**Densities of states near the Fermi level across a set of crystals that contain platinum**

We calculated the densities of states near the Fermi level of 14 crystals that contain platinum with rSCAN, running the calculations in VASP 6.6.1. The table gathers the results. The geometry of each crystal comes from an earlier relaxation with PBEsol, a separate method. The mean atomic mass in the table is not a result of the calculations. It follows directly from the chemical formula.

```
crystal             mean atomic mass (u)  DOS within 0.2 eV of the Fermi level (states/eV per atom)
Ni3Pt2Ru3 (P4mm)                     109                                                       1.24
Nb3AlPtMo3 (Pmm2)                     99                                                       1.10
LuPt5 (P6/mmm)                       192                                                       0.68
ScZrPt4 (F-43m)                      153                                                       0.66
Fe2Ni2Pt (I4mm)                       85                                                       0.64
Pt2Ir2WMo3 (Pmm2)                    156                                                       0.49
MgPt (WC type)                       110                                                       0.43
ZnAgPt2 (P4/mmm)                     141                                                       0.42
SrYPt4C4 (F222)                      100                                                       0.42
CuPt (WC type)                       129                                                       0.38
PtGe2 (fluorite)                     113                                                       0.37
VPt2Te2Se4 (C2/m)                    112                                                       0.32
Ni3PtGe4 (Pm)                         83                                                       0.31
Ni2Pt4SiGe2 (Amm2)                   119                                                       0.22
```

If you look for a link between mean atomic mass and density of states near the Fermi level here, you will not find a clear one. The 3 crystals that contain germanium have a mean density of states near the Fermi level of 0.30 states/eV per atom. For the others the mean is 0.62 states/eV per atom. The highest density of states near the Fermi level belongs to Ni3Pt2Ru3 (1.24 states/eV per atom), the lowest to Ni2Pt4SiGe2 (0.22 states/eV per atom). Compare Nb3AlPtMo3 and SrYPt4C4. Their mean atomic mass is almost identical (99 u and 100 u), while their density of states near the Fermi level differs clearly (1.10 states/eV per atom and 0.42 states/eV per atom).